Here we have calculated the mean nearest-neighbour distance, electron affinity, minimum direct gap and energy above the bulk for 6 sheets that contain zinc, using rev-vdW-DF2 as the method and VASP 6.6.1 as the program, and collected the results in a table.

| crystal | form | mean nearest-neighbour distance (Å) | electron affinity (eV) | minimum direct gap (eV) | energy above the bulk (J/m²) |
|---|---|---|---|---|---|
| ZnBi2Te4 | 2 layers | 2.9967 | 4.6 | 0.5 | 0.35 |
| MgZnI4 | single layer | 2.8794 | 4.4 | 2.3 | 0.22 |
| ZnCl2 | 3 layers | 2.4724 | 3.8 | 4.2 | 0.22 |
| TiZnAs2S8 | single layer | 2.2250 | 5.7 | 0.4 | 0.28 |
| ZnPS3 | single layer | 2.1478 | 4.1 | 2.5 | 0.29 |
| ZnPtO2 | 2 layers | 2.0587 | 5.2 | 0.8 | 0.49 |

Reading down the column, we find that the minimum direct gap is largest for ZnCl2, at 4.2 eV, and smallest for TiZnAs2S8, at 0.4 eV. As a rule of thumb for this table, a larger minimum direct gap mostly comes with a smaller electron affinity, even if not every pair of crystals follows it. The comparison of ZnPtO2 with ZnBi2Te4 goes against the trend. Although ZnPtO2 has the larger minimum direct gap of the two, 0.8 eV rather than 0.5 eV, its electron affinity is larger: 5.2 eV against 4.6 eV.